### Table of volume per atom and formation energy for crystals of space group P2_1/m that contain oxygen

What follows is a table of volume per atom and formation energy for 11 crystals of space group P2_1/m that contain oxygen, computed with rev-vdW-DF2 in VASP 6.6.1. I should add that the mean atomic mass was not calculated in the runs. You get it from the formula alone.

| crystal | volume per atom (Å³) | mean atomic mass (u) | formation energy (eV/atom) |
|---|---|---|---|
| CrReO6 | 11.791 | 41.8 | -1.5816 |
| CrWO6 | 12.204 | 41.5 | -1.9204 |
| CrMoO6 | 12.322 | 30.5 | -1.8654 |
| MoTeO6 | 12.453 | 39.9 | -1.3435 |
| AgCNO | 14.947 | 37.5 | -0.2906 |
| ZnSnO2 | 15.404 | 54.0 | -1.3441 |
| Sn3SO6 | 15.504 | 48.4 | -1.4904 |
| MgSnO2 | 16.181 | 43.8 | -1.9949 |
| CdSnO2 | 17.351 | 65.8 | -1.2249 |
| Sn2PbO3 | 18.831 | 82.1 | -1.4026 |
| SnPbO2 | 19.247 | 89.5 | -1.3618 |

SnPbO2 has the largest volume per atom in the table, at 19.247 Å³. The smallest volume per atom belongs to CrReO6, at 11.791 Å³. On the whole, the volume per atom goes up with the mean atomic mass: where the mean atomic mass is higher, the volume per atom is mostly larger too.

The tendency does not hold for CrReO6 and AgCNO. Although CrReO6 has a higher mean atomic mass (41.8 u against 37.5 u), its volume per atom (11.791 Å³) is smaller than that of AgCNO (14.947 Å³). The 6 crystals that contain tin have a mean volume per atom of 17.086 Å³, the others one of 12.743 Å³.